Table of elastic constant C44, elastic constant C11 and volume per atom for crystals of four elements

Below are 9 crystals of four elements with their elastic constant C44, elastic constant C11 and volume per atom. All values are calculated, with PET-MAD-S 1.6+D3(BJ) in UPET 0.3.1.

```json
[
  {"crystal": "ScGaInN3", "structure": "P3m1", "C44 (GPa)": 102.1, "C11 (GPa)": 403.1, "volume per atom (Å³)": 10.92},
  {"crystal": "SiBPN4", "structure": "R3", "C44 (GPa)": 40.1, "C11 (GPa)": 450.5, "volume per atom (Å³)": 11.65},
  {"crystal": "Zn2Cd3Se2S3", "structure": "R3m", "C44 (GPa)": 16.5, "C11 (GPa)": 88.8, "volume per atom (Å³)": 23.87},
  {"crystal": "HfSnSe2S2", "structure": "P-3m1", "C44 (GPa)": 12.3, "C11 (GPa)": 123.3, "volume per atom (Å³)": 24.07},
  {"crystal": "Mg2Cd4TeS5", "structure": "P3m1", "C44 (GPa)": 14.4, "C11 (GPa)": 83.6, "volume per atom (Å³)": 25.58},
  {"crystal": "AlPSe2S2", "structure": "P-4", "C44 (GPa)": 11.3, "C11 (GPa)": 64.3, "volume per atom (Å³)": 25.82},
  {"crystal": "Ga7InTe3Se5", "structure": "P3m1", "C44 (GPa)": 9.4, "C11 (GPa)": 82.9, "volume per atom (Å³)": 27.19},
  {"crystal": "LiIn3P2Te2", "structure": "P-4m2", "C44 (GPa)": 20.2, "C11 (GPa)": 83.3, "volume per atom (Å³)": 28.45},
  {"crystal": "In8Te2Se5S", "structure": "P3m1", "C44 (GPa)": 8.9, "C11 (GPa)": 64.6, "volume per atom (Å³)": 30.44}
]
```

In most pairs of crystals, the one with the larger volume per atom has the lower elastic constant C11. I note LiIn3P2Te2 and AlPSe2S2 as one departure from the rule. The volume per atom of LiIn3P2Te2 (28.45 Å³) is larger than that of AlPSe2S2 (25.82 Å³), and still its elastic constant C11, 83.3 GPa, is higher than 64.3 GPa. A mean volume per atom of 27.91 Å³ is found for the 4 crystals that contain tellurium, against 19.27 Å³ for the remaining ones.